Formation energy, effective electron mass, Debye temperature and Young's modulus of crystals of space group C2/m

For each of 8 crystals of space group C2/m, the following table gives the formation energy, effective electron mass, Debye temperature and Young's modulus as calculated with PBEsol in the unnamed plane-wave code.

```json
[
  {"crystal": "Cs2BiSbTe4", "formation energy (eV/atom)": -0.5666, "electron mass (mₑ)": 0.1, "elastic Debye temperature (K)": 156, "Young's modulus (GPa)": 38.36},
  {"crystal": "Sc3In2N5", "formation energy (eV/atom)": -1.1317, "electron mass (mₑ)": 0.5, "elastic Debye temperature (K)": 644, "Young's modulus (GPa)": 301.44},
  {"crystal": "Y2Sc2InN5", "formation energy (eV/atom)": -1.4809, "electron mass (mₑ)": 0.4, "elastic Debye temperature (K)": 632, "Young's modulus (GPa)": 291.41},
  {"crystal": "Ba2Cu2O3", "formation energy (eV/atom)": -1.6995, "electron mass (mₑ)": 0.9, "elastic Debye temperature (K)": 227, "Young's modulus (GPa)": 48.19},
  {"crystal": "Sc2InCu3O6", "formation energy (eV/atom)": -1.9718, "electron mass (mₑ)": 0.8, "elastic Debye temperature (K)": 398, "Young's modulus (GPa)": 111.60},
  {"crystal": "Mg2SiGeO6", "formation energy (eV/atom)": -2.3909, "electron mass (mₑ)": 0.3, "elastic Debye temperature (K)": 724, "Young's modulus (GPa)": 242.91},
  {"crystal": "La2SeNF", "formation energy (eV/atom)": -2.4422, "electron mass (mₑ)": 0.9, "elastic Debye temperature (K)": 268, "Young's modulus (GPa)": 78.42},
  {"crystal": "Rb5KF6", "formation energy (eV/atom)": -2.6708, "electron mass (mₑ)": 0.5, "elastic Debye temperature (K)": 239, "Young's modulus (GPa)": 38.31}
]
```

Moving to entries with a higher Young's modulus, one usually finds that the Debye temperature is higher as well. Compared with Rb5KF6, Cs2BiSbTe4 has a higher Young's modulus (38.36 GPa vs. 38.31 GPa) and still a lower Debye temperature (156 K vs. 239 K), contrary to the trend. On average, crystals that contain indium (3 of them) show a Debye temperature of 558 K, and the others one of 323 K. At the upper end of the range of Debye temperature lies Mg2SiGeO6 with 724 K, and at the lower end Cs2BiSbTe4 with 156 K.